## Fermi velocity and volume per atom of crystals of space group Pmmm that contain palladium

The table below lists the Fermi velocity and volume per atom of 15 crystals of space group Pmmm that contain palladium. All values were calculated with PBEsol in Quantum ESPRESSO.

```
crystal   mean Fermi velocity (×10⁵ m/s)  volume per atom (Å³)
PdPtTe2                             5.16                  26.7
InAu2Pd                             6.41                  17.0
Mn2PdPt                             5.56                  14.4
TiPdSi2                             4.39                  13.8
NiPdPtRu                            3.02                  13.4
Fe2PdPt                             4.48                  13.3
Co2PdPt                             3.10                  12.8
FeCoPdRh                            3.23                  12.7
FeNiPdRh                            3.63                  12.7
MnFeCoPd                            3.24                  12.7
CoNiPd2                             2.82                  12.7
MnFeNiPd                            3.10                  12.4
Fe2CoPd                             2.93                  12.2
FeCoCuPd                            3.01                  12.1
Ni3Pd                               2.25                  11.6
```

The largest volume per atom in the table was found for PdPtTe2 (26.7 Å³), the smallest for Ni3Pd (11.6 Å³). Crystals with a higher Fermi velocity generally also had a larger volume per atom. An exception to this tendency was FeNiPdRh: its Fermi velocity was higher than that of NiPdPtRu (3.63 ×10⁵ m/s against 3.02 ×10⁵ m/s), yet its volume per atom was smaller (12.7 Å³ against 13.4 Å³).